# Calculated densities of states near the Fermi level of crystals that contain silver

We calculated the densities of states near the Fermi level of 8 crystals that contain silver with PBEsol in FLEUR. The results are collected in the table below. The column with the mean atomic mass was not calculated. It is obtained from the formula of each crystal.

| crystal | mean atomic mass (u) | DOS within 0.2 eV of the Fermi level (states/eV per atom) |
|---|---|---|
| AlNiAgPt (F-43m) | 97 | 0.5 |
| Ta2Ag (CdI2 type) | 157 | 0.7 |
| AgW (R-3m) | 146 | 0.7 |
| AgW2O6 (Fm-3m) | 64 | 0.2 |
| V2GaAgO6 (P4/mmm) | 38 | 0.3 |
| In2Ag3Au (P-6m2) | 125 | 0.2 |
| Cu3Ag3SnSb (Pmm2) | 94 | 0.2 |
| Ag2AuSb3 (Fmm2) | 130 | 0.4 |

As a rule of thumb for this table, the higher the density of states near the Fermi level, the higher the mean atomic mass. Not every pair of crystals follows it. The tendency does not hold for V2GaAgO6 and In2Ag3Au. For V2GaAgO6, the density of states near the Fermi level is 0.3 states/eV per atom and the mean atomic mass is 38 u. For In2Ag3Au, they are 0.2 states/eV per atom and 125 u. So V2GaAgO6 has the higher density of states near the Fermi level but the lower mean atomic mass. Whether each of these crystals can be made is not something this kind of calculation can tell. Some of them exist only on paper.